Results for crystals that contain hafnium: density and density of states near the Fermi level

The following table contains calculated density and density of states near the Fermi level for 12 crystals that contain hafnium. The calculations were done with RPBE in VASP. Calculations of this kind cannot tell whether every crystal listed here can be synthesised, and some are known only as computed structures.

```
crystal,density (g/cm³),DOS within 0.2 eV of the Fermi level (states/eV per atom)
HfWS8 (P422),5.18,0.313
HfWSe8 (P422),6.79,0.311
HfWTe8 (P422),7.21,0.338
ZrHfAlN3 (P3m1),8.46,0.162
ZrHfTiN3 (P3m1),8.75,0.365
HfSi (Cmmm),9.50,0.479
HfNb3 (P-6m2),9.58,1.430
ZrHf2TiN4 (I-4m2),9.91,0.369
HfWO4 (P4/mmm),11.11,0.791
HfC (rock salt),12.41,0.140
HfTaC2 (P-6m2),13.29,0.546
HfN (NiAs type),13.45,0.266
```

In this table I see no clear relation between the density of states near the Fermi level and the density. In this set, the density is highest for HfN and lowest for HfWS8. I find a mean density of 7.57 g/cm³ for the 4 crystals that contain tungsten, and 10.67 g/cm³ for the rest. The density increases monotonically along HfWS8 5.18 g/cm³, HfWSe8 6.79 g/cm³, HfWTe8 7.21 g/cm³, where only one element changes down a group.